For 6 point defects in crystals that contain nickel, the density of states near the Fermi level and maximum atomic spin moment were calculated with rSCAN in VASP 6.6.1, and the results are collected in the table. The calculations start from structures that had already been relaxed with PBEsol.

```
crystal	crystal structure	defect	DOS within 0.4 eV of the Fermi level (states/eV per atom)	max. spin moment of an atom (μB)
Mn2NiPdSb2	R3m	25% V, +2% biaxial strain in the (0001) plane	0.40	4.06
Fe3Ni	Fm-3m	Fe vacancy (next to 4 Fe and 4 Ni), cell of 31 atoms	0.63	2.96
FeCo2Ni	P4/mmm	25% Cu	0.79	2.91
TlNi2S2	I4/mmm	Mn-doped, cell of 25 atoms	0.81	3.01
FeNi	WC type	Fe vacancy, cell of 35 atoms	0.83	2.83
NiCuPt	half-Heusler	Ni vacancy, cell of 23 atoms	0.97	1.04
```

On the whole, the crystals whose maximum atomic spin moment is larger are those whose density of states near the Fermi level is lower. Mn-doped TlNi2S2 and the Fe vacancy in Fe3Ni go against this tendency. The maximum atomic spin moment of Mn-doped TlNi2S2 is larger (3.01 μB against 2.96 μB), while its density of states near the Fermi level is higher: 0.81 states/eV per atom against 0.63 states/eV per atom. The density of states near the Fermi level ranges from 0.40 states/eV per atom for Mn2NiPdSb2 with 25% V to 0.97 states/eV per atom for the Ni vacancy in NiCuPt.